### Computed density, mean nearest-neighbour distance, maximum zone-centre phonon frequency without LO shift and Fermi velocity for crystals that contain mercury

The table holds 9 crystals that contain mercury. It lists their density, mean nearest-neighbour distance, maximum zone-centre phonon frequency without LO shift and Fermi velocity. The unnamed code was used to compute these with PBE.

```
crystal,structure,density (g/cm³),mean nearest-neighbour distance (Å),"max. phonon at Γ, no LO shift (cm⁻¹)",mean Fermi velocity (×10⁵ m/s)
BeHgS2,P4/mmm,6.4,2.5698,335.4,6.777
ZnHgS2,P4/mmm,7.1,2.6561,279.4,6.304
Hg2TeS,P4/mmm,9.1,2.9410,153.3,6.257
SrHg,CsCl type,7.4,3.4737,82.2,6.010
LaHg2,P6/mmm,11.1,3.1070,109.2,5.057
MnHg,CsCl type,11.6,2.8788,138.0,4.450
Mn2HgSn,Pmmm,9.9,2.8791,174.9,3.326
Mn2HgPb,P4/mmm,10.6,2.9208,128.0,3.257
Mn2HgGe,Pmmm,10.1,2.6805,218.9,2.911
```

The mean nearest-neighbour distance ranges from 2.5698 Å to 3.4737 Å. The low end is BeHgS2. The high end is SrHg. Crystals with a larger mean nearest-neighbour distance mostly have a lower maximum zone-centre phonon frequency without LO shift. This is a tendency, not a strict rule. Hg2TeS and MnHg go against this tendency. Hg2TeS has the larger mean nearest-neighbour distance, 2.9410 Å against 2.8788 Å. Yet its maximum zone-centre phonon frequency without LO shift is higher, 153.3 cm⁻¹ against 138.0 cm⁻¹.